Table of mean nearest-neighbour distance, density and formation energy: crystals that contain cobalt

The following table holds 13 crystals that contain cobalt together with their mean nearest-neighbour distance, density and formation energy, all calculated by me with r2SCAN in VASP 6.6.1.

```
crystal      structure  mean nearest-neighbour distance (Å)  density (g/cm³)  formation energy (eV/atom)
Y2Ga8Co         P4/mmm                                 2.73             6.76                       −0.50
CoPd3         P6_3/mmc                                 2.68            11.04                        0.02
Al6CoAg4Pt      P4/mmm                                 2.67             7.79                       −0.26
TaCo3Ru3W         P4mm                                 2.59            13.49                       −0.01
Ti7CoCu8          Pmm2                                 2.53             6.82                       −0.10
Nb2Co3Ni      P6_3/mmc                                 2.49             9.37                       −0.04
CoCu4IrWMo        Amm2                                 2.49            12.61                        0.24
VAlCo2          P4/mmm                                 2.47             6.94                       −0.41
Ta2Co9W            R3m                                 2.46            12.93                       −0.02
CoPdGe2         P2_1/c                                 2.37             8.96                       −0.27
Co3IrSi3Ge          R3                                 2.34             9.37                       −0.39
CoNi2Mo2Si4       P3m1                                 2.33             6.40                       −0.06
LiCoO2            R-3m                                 1.96             5.12                       −1.80
```

Crystals with a higher formation energy mostly have a higher density as well. I note an exception in CoNi2Mo2Si4 and Co3IrSi3Ge: CoNi2Mo2Si4 has the higher formation energy (−0.06 eV/atom, against −0.39 eV/atom for Co3IrSi3Ge), while its density of 6.40 g/cm³ is lower than the 9.37 g/cm³ of Co3IrSi3Ge. I average the density separately: 13.01 g/cm³ for the 3 crystals that contain tungsten, and 7.86 g/cm³ for the rest. I find the highest density for TaCo3Ru3W (13.49 g/cm³) and the lowest for LiCoO2 (5.12 g/cm³).